Calculated mean nearest-neighbour distance, surface energy, ionisation energy and band gap for films with (110) faces

For this report, 7 films with (110) faces were studied. Their mean nearest-neighbour distance, surface energy, ionisation energy and band gap, as calculated with PBE in GPAW, are shown in the table.

```
crystal	crystal structure	film	mean nearest-neighbour distance (Å)	surface energy (J/m²)	ionisation energy (eV)	band gap (eV)
SiS2(110)	I-42d	9.5 Å	2.099	0.6	6.76	2.4
NbNO(110)	I4_1md	8.4 Å	1.876	1.2	6.28	1.7
K2IBr(110)	P4/mmm	5.9 Å	3.434	0.1	5.28	3.4
InP(110)	zinc blende	10.5 Å	2.556	0.6	5.19	1.0
NaC(110)	I4_1/acd	7.2 Å	1.898	0.4	4.91	3.4
GaAs(110)	zinc blende	18.3 Å	2.487	0.6	4.90	0.7
BaTe(110)	rock salt	5.0 Å	3.324	0.4	4.48	2.4
```

Crystals with a larger band gap mostly have a lower surface energy, although this is a tendency and not a strict rule. An exception is NbNO(110): its band gap is larger than that of GaAs(110) (1.7 eV against 0.7 eV), yet its surface energy is higher (1.2 J/m² against 0.6 J/m²).